## Crystals that contain selenium: formation energy, minimum optical phonon frequency and maximum zone-centre phonon frequency without LO shift

For 11 crystals that contain selenium I computed the formation energy, minimum optical phonon frequency and maximum zone-centre phonon frequency without LO shift using PBEsol as implemented in SIESTA 5.4.2. The values are collected below.

| crystal | structure | formation energy (eV/atom) | min. optical phonon at Γ (cm⁻¹) | max. phonon at Γ, no LO shift (cm⁻¹) |
|---|---|---|---|---|
| Sn4SeS3 | Pm-3m | -0.52 | 36.98 | 118.3 |
| GaInSe2 | P4/mmm | -0.44 | 45.64 | 158.1 |
| ScInTe2Se | P2/m | -0.73 | -49.94 | 209.7 |
| Hg4Se3S | P3m1 | -0.27 | 15.69 | 262.4 |
| MgSe | wurtzite | -1.24 | 61.43 | 287.9 |
| InCuSeS | Pmm2 | -0.45 | 48.58 | 290.4 |
| Mg2TeSe | R-3m | -1.06 | 75.03 | 305.2 |
| Mg2AlAgSe4 | I-42m | -0.90 | 40.16 | 355.3 |
| ScGaSeS2 | P2/m | -1.04 | 54.93 | 362.0 |
| LiBiSe3 | R-3c | -0.29 | -94.06 | 392.0 |
| Na3PSe4 | I-43m | -0.80 | 66.35 | 399.1 |

In this set the formation energy is lowest for MgSe (-1.24 eV/atom) and highest for Hg4Se3S (-0.27 eV/atom). On the whole, the minimum optical phonon frequency is lower where the formation energy is higher. An exception I find is GaInSe2, whose formation energy (-0.44 eV/atom) is higher than that of ScInTe2Se (-0.73 eV/atom) while its minimum optical phonon frequency (45.64 cm⁻¹) is higher than that of ScInTe2Se (-49.94 cm⁻¹). For the 3 entries that contain magnesium, the mean formation energy comes to -1.07 eV/atom, compared with -0.57 eV/atom for all others. I list imaginary phonon frequencies as negative numbers in the table. Where one appears, the structure is not stable in the form given here. Keep in mind that calculations of this kind do not establish that the crystals can be made. Some exist only on paper.